Crystals that contain yttrium: Poisson's ratio, Young's modulus, band gap and refractive index

Using PBEsol in VASP, I worked out the Poisson's ratio, Young's modulus, band gap and refractive index for 6 crystals that contain yttrium, and these calculated values make up the table below.

| crystal | Poisson's ratio | Young's modulus (GPa) | band gap (eV) | long-wavelength refractive index |
|---|---|---|---|---|
| CsYF4 (R-3m) | 0.30 | 64.8 | 6.9 | 1.56 |
| YGaO3 (P6_3/mmc) | 0.31 | 193.8 | 2.6 | 2.06 |
| YGaO3 (R3c) | 0.30 | 178.1 | 3.8 | 2.13 |
| Y2SO2 (P-3m1) | 0.27 | 177.1 | 2.9 | 2.29 |
| YAl2InN4 (P-42m) | 0.34 | 147.9 | 1.3 | 2.52 |
| Y4TeSeO4 (Cmmm) | 0.31 | 103.1 | 1.6 | 2.60 |

On the whole, crystals with a higher Poisson's ratio have a smaller band gap, although the pattern is not perfect. CsYF4 goes against this. Its Poisson's ratio is higher than that of Y2SO2 (0.30 against 0.27), yet its band gap is larger (6.9 eV against 2.9 eV). Of the crystals in the table, CsYF4 has the largest band gap (6.9 eV) and YAl2InN4 has the smallest band gap (1.3 eV).